Calculated work function and net spin moment per atom for films with (110) faces

The table below lists the work function and net spin moment per atom of 15 films with (110) faces. All values were calculated with PBE in Quantum ESPRESSO 7.5.

| crystal | crystal structure | film | work function (eV) | net moment per atom (μB) |
|---|---|---|---|---|
| NbMnN(110) | I4_1md | 7.4 Å | 3.45 | 0.7 |
| HfCoSi(110) | half-Heusler | 4.1 Å | 3.49 | 0.0 |
| TiCo(110) | CsCl type | 10.5 Å | 4.08 | 0.2 |
| Co(110) | fcc | 7.5 Å | 4.36 | 1.7 |
| NiCu(110) | C2/m | 7.2 Å | 4.40 | 0.2 |
| MnNi2(110) | I4/mmm | 7.5 Å | 4.44 | 1.6 |
| Al2CoAg(110) | P4/mmm | 4.1 Å | 4.47 | 0.2 |
| FeNi(110) | P4mm | 7.1 Å | 4.53 | 1.7 |
| MnSb4(110) | – | 8 Å, Sb at the surface | 4.55 | 0.7 |
| Fe2NiRu(110) | – | 8 Å, Ni at the surface | 4.60 | 2.0 |
| VPtSi(110) | half-Heusler | 6.2 Å | 4.62 | 0.3 |
| FeCo2Ge(110) | Heusler | 8.1 Å | 4.72 | 1.3 |
| Fe3Si(110) | Fm-3m | 7.9 Å | 4.77 | 1.5 |
| FeNiPt2(110) | P4/mmm | 3.8 Å | 5.15 | 1.3 |
| Hf3V3S4O8(110) | – | 7 Å, S at the surface | 5.98 | 0.2 |

Of the crystals listed, Hf3V3S4O8(110) has the largest work function, at 5.98 eV, and NbMnN(110) has the smallest work function, at 3.45 eV. No clear connection between the net spin moment per atom and the work function can be seen in these data.